For 7 crystals of space group I2_12_12_1, the band gap and effective hole mass were calculated in VASP with HSE06, and the table collects the results.

| crystal | band gap (eV) | hole mass (mₑ) |
|---|---|---|
| ZnGeSbP | 0.8 | 0.138 |
| ZnSnAsP | 1.2 | 0.152 |
| ZnSiSbAs | 1.1 | 0.156 |
| ZnSiSbP | 1.1 | 0.205 |
| MgSiSbAs | 1.3 | 0.215 |
| ZnSiAsP | 1.9 | 0.279 |
| SbNO | 2.6 | 3.613 |

A larger effective hole mass tended to go with a larger band gap. This did not hold for ZnSiSbP and ZnSnAsP. ZnSiSbP had a larger effective hole mass (0.205 mₑ, against 0.152 mₑ for ZnSnAsP), and yet its band gap was smaller: 1.1 eV against 1.2 eV. Taken as a group, the 4 crystals that contain phosphorus averaged 0.194 mₑ in effective hole mass, the remaining ones 1.328 mₑ. For effective hole mass, the extremes were SbNO at 3.613 mₑ and ZnGeSbP at 0.138 mₑ.